For 8 crystals of two elements, the band gaps were calculated with M06-SX, using VASP 6.6.1, and are collected in the table below. All crystal structures had first been relaxed with r2SCAN, and the calculations start from these. Of the listed quantities, the mean atomic mass is the one that does not depend on the calculations, since the formula determines it.

| crystal | mean atomic mass (u) | band gap (eV) |
|---|---|---|
| Cu5Ag3 (P2/m) | 80.17 | 0.0 |
| NbAg (CsCl type) | 100.39 | 0.0 |
| ScHf5 (P-62m) | 156.23 | 0.0 |
| PtS (zinc blende) | 113.57 | 0.0 |
| BAs (zinc blende) | 42.87 | 1.9 |
| Fe2O3 (R-3c) | 31.94 | 3.2 |
| TeO3 (R-3c) | 43.90 | 3.4 |
| ZnS (wurtzite) | 48.72 | 3.6 |

On the whole, the band gap and the mean atomic mass move in opposite directions: where the band gap is larger, the mean atomic mass is mostly lower. Not every pair follows the tendency. ZnS has the larger band gap (3.6 eV, compared with 1.9 eV for BAs), yet its mean atomic mass is higher (48.72 u, compared with 42.87 u).